Calculated c-axis phonon-limited resistivity at 300 K and Young's modulus of crystals of three elements

The table lists the c-axis phonon-limited resistivity at 300 K and Young's modulus of 10 crystals of three elements, calculated with PBEsol in the unnamed plane-wave code.

\begin{tabular}{lrrr}
\hline
crystal & structure & c-axis phonon-limited resistivity at 300 K (μΩ cm) & Young's modulus (GPa) \\
\hline
TaNbC2 & R-3m & 19.3 & 542.79 \\
VWC & I-4m2 & 117.9 & 354.81 \\
TiTaAl2 & I4/mmm & 18.9 & 188.64 \\
TiMoN & P3m1 & 14.3 & 340.74 \\
Nb2AlN & P6\_3/mmc & 36.5 & 298.39 \\
Cu2PtRh & P4mm & 17.5 & 221.36 \\
PdIrO2 & R-3m & 330.9 & 138.98 \\
NbPtRh2 & P4/mmm & 16.8 & 389.95 \\
HfNbN & P3m1 & 26.3 & 300.25 \\
Ti2VC3 & P-3m1 & 23.9 & 506.64 \\
\hline
\end{tabular}

Of the crystals listed, PdIrO2 has the highest c-axis phonon-limited resistivity at 300 K, at 330.9 μΩ cm, and TiMoN the lowest c-axis phonon-limited resistivity at 300 K, at 14.3 μΩ cm. No evident pattern links the c-axis phonon-limited resistivity at 300 K to the Young's modulus among these crystals.